# Table of band gaps for crystals of four elements

G0W0@PBE calculations in VASP give the band gaps shown below for 12 crystals of four elements. Prior to these runs, each structure was relaxed with PBE+D3(BJ). The mean atomic mass is not a calculated result but follows from the formula.

```
crystal    structure  mean atomic mass (u)  band gap (eV)
GaInSeS        P-6m2                 73.89           1.39
ZnBeTeSe        Pmm2                 70.24           2.31
K2CaH2Cl2     P4/mmm                 27.31           6.56
SiGeN2F2        Cmmm                 27.79           3.19
GaInSeS          R3m                 73.89           1.58
MgZnH4O4        P2/m                 15.77           5.60
HgPbTeSe      P6_3mc                153.59           0.76
WMoTeS3         P3m1                 83.93           0.71
LiYNCl           R3m                 36.33           4.75
InBiTeSe2        R3m                121.87           0.65
ScBiTe2Se        R3m                117.62           0.90
GaInTeS          R3m                 86.05           0.53
```

- With 6.56 eV, K2CaH2Cl2 tops the table in band gap. At the bottom is GaInTeS, with 0.53 eV.
- Broadly, a crystal with a higher mean atomic mass has a smaller band gap.
- An exception: HgPbTeSe has the higher mean atomic mass (153.59 u against 86.05 u for GaInTeS) but a larger band gap (0.76 eV against 0.53 eV).
- ScBiTe2Se is another exception: its mean atomic mass is higher than that of WMoTeS3 (117.62 u against 83.93 u), yet its band gap is larger (0.90 eV against 0.71 eV).
- Crystals that contain tellurium (6 in all) average 0.98 eV in band gap, against 3.84 eV for the remaining ones.
- K2CaH2Cl2 and SiGeN2F2 have nearly the same mean atomic mass (27.31 u, 27.79 u) but clearly different band gaps (6.56 eV, 3.19 eV).